We ran HSE06@PBE calculations in GPAW 26.7.0 for 9 films with (11-20) faces. The table shows the resulting electron affinity, ionisation energy and band gap. Geometries were taken from an earlier relaxation with r2SCAN.

```json
[
  {"crystal": "BaNa2S2(11-20)", "crystal structure": "P-3m1", "film": "6.8 Å", "electron affinity (eV)": 2.0, "ionisation energy (eV)": 4.906, "band gap (eV)": 2.935},
  {"crystal": "CdPbSeS(11-20)", "crystal structure": "P3m1", "film": "8.1 Å", "electron affinity (eV)": 3.8, "ionisation energy (eV)": 5.874, "band gap (eV)": 2.113},
  {"crystal": "KInS2(11-20)", "crystal structure": "R-3m", "film": "3.9 Å", "electron affinity (eV)": 2.4, "ionisation energy (eV)": 5.980, "band gap (eV)": 3.574},
  {"crystal": "Sn2TeSe(11-20)", "crystal structure": "R-3m", "film": "8.7 Å", "electron affinity (eV)": 3.7, "ionisation energy (eV)": 4.790, "band gap (eV)": 1.099},
  {"crystal": "AlIn2Sb3(11-20)", "crystal structure": "P3m1", "film": "6.8 Å", "electron affinity (eV)": 4.3, "ionisation energy (eV)": 5.025, "band gap (eV)": 0.711},
  {"crystal": "MgCdS2(11-20)", "crystal structure": "R3m", "film": "8.1 Å", "electron affinity (eV)": 3.6, "ionisation energy (eV)": 6.956, "band gap (eV)": 3.362},
  {"crystal": "MgBeHgS3(11-20)", "crystal structure": "P3m1", "film": "7.7 Å", "electron affinity (eV)": 3.5, "ionisation energy (eV)": 6.445, "band gap (eV)": 2.899},
  {"crystal": "La2SO2(11-20)", "crystal structure": "P-3m1", "film": "6.0 Å", "electron affinity (eV)": 1.3, "ionisation energy (eV)": 4.683, "band gap (eV)": 3.353},
  {"crystal": "Ga2AsP(11-20)", "crystal structure": "R3m", "film": "5.9 Å", "electron affinity (eV)": 4.6, "ionisation energy (eV)": 5.594, "band gap (eV)": 0.962}
]
```

A larger electron affinity tends to go with a smaller band gap. KInS2(11-20) and La2SO2(11-20) break the trend. With 2.4 eV, the electron affinity of KInS2(11-20) is larger than the 1.3 eV of La2SO2(11-20). The band gap of KInS2(11-20) is larger, though: 3.574 eV against 3.353 eV. Of the crystals, 6 contain sulfur. Their mean band gap is 3.039 eV, against 0.924 eV for the others.